The following table contains calculated values of the band gaps for 11 crystals that contain lead. The calculations were performed in the unnamed plane-wave code with HSE03. The calculations were performed on structures that had been relaxed beforehand with PBEsol. The mean atomic mass listed in the table is obtained from the formula and not from the calculations.

| crystal | structure | band gap (eV) | mean atomic mass (u) |
|---|---|---|---|
| SrZrTiPbO6 | Pmm2 | 3.4 | 53.0 |
| SrZr2PbO6 | I-42m | 4.3 | 57.3 |
| Zr2SnPbO6 | P4/mmm | 2.8 | 60.4 |
| ZrTiPb2O6 | Fm-3m | 3.6 | 64.9 |
| TiSnPb2O6 | P2_1/c | 2.5 | 67.7 |
| Hf2SnPbO6 | P4/mmm | 2.8 | 77.9 |
| Mn3Ge2Pb | P6/mmm | 0.0 | 86.2 |
| Ge2SnPbSe4 | P4/mmm | 0.0 | 98.4 |
| GeSnPb2Se4 | P4/mmm | 0.0 | 115.2 |
| Pb2SeS | R-3m | 0.5 | 131.4 |
| Pb5Te2Se2S | R3m | 0.6 | 148.1 |

The data indicate that band gap and mean atomic mass tend to move in opposite directions. A larger band gap is mostly accompanied by a lower mean atomic mass. The tendency is not followed by Pb5Te2Se2S and Mn3Ge2Pb. Here Pb5Te2Se2S has the larger band gap, 0.6 eV compared with 0.0 eV, while its mean atomic mass of 148.1 u is higher than the value of 86.2 u for Mn3Ge2Pb. A further exception concerns Pb2SeS and Ge2SnPbSe4: Pb2SeS has the larger band gap (0.5 eV against 0.0 eV), yet its mean atomic mass (131.4 u) is higher than that of Ge2SnPbSe4 (98.4 u). The 6 crystals that contain oxygen have a mean band gap of 3.2 eV, compared with 0.2 eV for the remaining crystals.

It should be kept in mind that these calculations do not show whether every crystal listed can be made. Some are known only on paper.